Calculated values of distance to the site's neighbours and change in volume per atom for point defects in crystals that contain tin

The distance to the site's neighbours and change in volume per atom of 12 point defects in crystals that contain tin are listed in the table below. All values were calculated with r2SCAN in VASP.

| crystal | crystal structure | defect | mean distance to neighbours (Å) | change in volume (%) |
|---|---|---|---|---|
| Si2GeSn | P-4m2 | Bi-doped, cell of 32 atoms | 2.72 | 2.8 |
| Sn4Se3S5 | R3m | 12.5% Ga | 2.54 | −2.0 |
| Si4GeSn3 | P2 | 25% Bi | 2.80 | 10.5 |
| Cu2ZnSnSe4 | I-42m | 25% Ge | 2.47 | −0.7 |
| Ge3Sn | R3m | 25% In | 2.59 | −0.3 |
| Nb3Sn | Pm-3n | As-doped, cell of 32 atoms | 2.88 | −1.2 |
| Si3Ge2SnC2 | Pmm2 | 25% Bi, +3% biaxial strain in the (001) plane | 2.71 | 4.1 |
| GeSn5N8 | F-43m | 20% Sb | 2.09 | 2.4 |
| Hf2SnC | P6_3/mmc | N-doped, cell of 32 atoms | 2.27 | −0.8 |
| Si5Sn3 | P3m1 | 16.7% Al | 2.50 | −2.6 |
| Si2Ge2SnC | P3m1 | P-doped, cell of 24 atoms | 2.26 | 4.1 |
| GeSn | P3m1 | 25% Sc | 2.69 | 0.7 |

Values of the distance to the site's neighbours range from 2.09 Å for GeSn5N8 with 20% Sb to 2.88 Å for As-doped Nb3Sn. When the crystals are compared by change in volume per atom, no consistent pattern in the distance to the site's neighbours emerges.